# Table of formation energy, density of states near the Fermi level, density and mean nearest-neighbour distance for crystals of two elements

Here we look at 8 crystals of two elements. The table shows their formation energy, density of states near the Fermi level, density and mean nearest-neighbour distance. We calculated these values with PBEsol, using GPAW.

| crystal | structure | formation energy (eV/atom) | DOS within 0.2 eV of the Fermi level (states/eV per atom) | density (g/cm³) | mean nearest-neighbour distance (Å) |
|---|---|---|---|---|---|
| TiV | WC type | 0.21 | 1.8 | 5.49 | 2.754 |
| MgNb3 | Cu3Au type | 0.30 | 1.4 | 7.07 | 2.930 |
| ScNb2 | P6_3/mmc | 0.28 | 1.2 | 6.84 | 2.783 |
| Cr3Ge | Pm-3n | -0.17 | 0.7 | 8.14 | 2.334 |
| RhGe | wurtzite | 0.07 | 0.5 | 7.23 | 2.354 |
| CdSb | P4/mmm | 0.13 | 0.5 | 7.28 | 2.888 |
| PbC3 | P-4m2 | 1.61 | 0.4 | 8.55 | 1.850 |
| PtSi | Pnma | -0.71 | 0.2 | 12.40 | 2.426 |

The density is highest for PtSi. Its value is 12.40 g/cm³. The density is lowest for TiV. Its value is 5.49 g/cm³. Now compare the density with the density of states near the Fermi level. Crystals with a higher density mostly have a lower density of states near the Fermi level. This is a tendency, not a strict rule. Here is one exception. The density of Cr3Ge is 8.14 g/cm³, and that of RhGe is 7.23 g/cm³. So Cr3Ge has the higher density. But the density of states near the Fermi level of Cr3Ge is higher: 0.7 states/eV per atom, compared with 0.5 states/eV per atom for RhGe.